**Crystals of space group I-43m that contain selenium: minimum direct gap and lattice parameter a**

Table 1 lists the minimum direct gap and lattice parameter a of 7 crystals of space group I-43m that contain selenium, calculated at the PBEsol level with VASP.

```
crystal   minimum direct gap (eV)  a (Å)
Na3PSe4                       1.0  7.237
Na3VSe4                       0.5  7.253
Na3AsSe4                      0.4  7.290
Na3SbSe4                      0.9  7.398
VTl3Se4                       1.5  7.659
NbTl3Se4                      1.8  7.789
TaTl3Se4                      2.0  7.811
```

At 7.811 Å, the lattice parameter a of TaTl3Se4 is the largest in the table. That of Na3PSe4, 7.237 Å, is the smallest. With few exceptions, the lattice parameter a is larger where the minimum direct gap is larger. One departure from this trend involves Na3PSe4 and Na3AsSe4: although the minimum direct gap of Na3PSe4 is larger (1.0 eV versus 0.4 eV), its lattice parameter a, 7.237 Å, is smaller than that of Na3AsSe4, 7.290 Å. A steady rise of the lattice parameter a is seen when one element is replaced by the next heavier one of its group: Na3PSe4 7.237 Å, Na3AsSe4 7.290 Å, Na3SbSe4 7.398 Å. A mean lattice parameter a of 7.295 Å is found for the 4 crystals that contain sodium, and one of 7.753 Å for all others.